## Volumes per atom of crystals of space group P-4m2 that contain selenium from calculation

For 9 crystals of space group P-4m2 that contain selenium, the volumes per atom listed here were calculated with PET-OMat-S, using UPET 0.3.1. As for the mean atomic mass, it follows from the formula and involves no calculation.

| crystal | mean atomic mass (u) | volume per atom (Å³) |
|---|---|---|
| Hg4TeSeS2 | 134.1 | 30.30 |
| HgCdSe2 | 117.7 | 30.37 |
| Cd4TeSeS2 | 90.0 | 29.45 |
| Rb3KSe2Br12 | 78.5 | 35.47 |
| RbK3Se2Br12 | 73.3 | 34.61 |
| AlAgSe2 | 73.2 | 25.24 |
| Zn4TeSeS2 | 66.5 | 23.24 |
| MgZnSe2 | 61.9 | 25.28 |
| LiGaSe2 | 58.7 | 23.74 |

Across the table, the volume per atom is largest for Rb3KSe2Br12 (35.47 Å³) and smallest for Zn4TeSeS2 (23.24 Å³). Broadly, the mean atomic mass and the volume per atom move in the same direction: the higher the one, the larger the other, with some exceptions.

Against this tendency, Hg4TeSeS2 has a higher mean atomic mass than Rb3KSe2Br12 (134.1 u against 78.5 u) but a smaller volume per atom (30.30 Å³ against 35.47 Å³). RbK3Se2Br12 and AlAgSe2 have nearly the same mean atomic mass (73.3 u and 73.2 u) but clearly different volumes per atom (34.61 Å³ and 25.24 Å³). In the series Zn4TeSeS2 23.24 Å³, Cd4TeSeS2 29.45 Å³, Hg4TeSeS2 30.30 Å³, the volume per atom increases steadily from one member to the next.